Listed below are 8 crystals with the fluorite structure with their Poisson's ratio and elastic constant C11, all calculated in GPAW 26.7.0 with r2SCAN.

| crystal | Poisson's ratio | C11 (GPa) |
|---|---|---|
| BaCl2 | 0.328 | 56 |
| CoGe2 | 0.370 | 192 |
| PbCl2 | 0.364 | 75 |
| NiSi2 | 0.341 | 207 |
| IrSi2 | 0.440 | 213 |
| PtSn2 | 0.381 | 148 |
| CaCl2 | 0.348 | 97 |
| SrCl2 | 0.325 | 74 |

- The highest Poisson's ratio is found for IrSi2 and the lowest for SrCl2, with 0.440 and 0.325.
- The Poisson's ratio and the elastic constant C11 mostly rise together across the table.
- One exception is PbCl2. It has a higher Poisson's ratio than NiSi2, 0.364 against 0.341, but a lower elastic constant C11, 75 GPa against 207 GPa.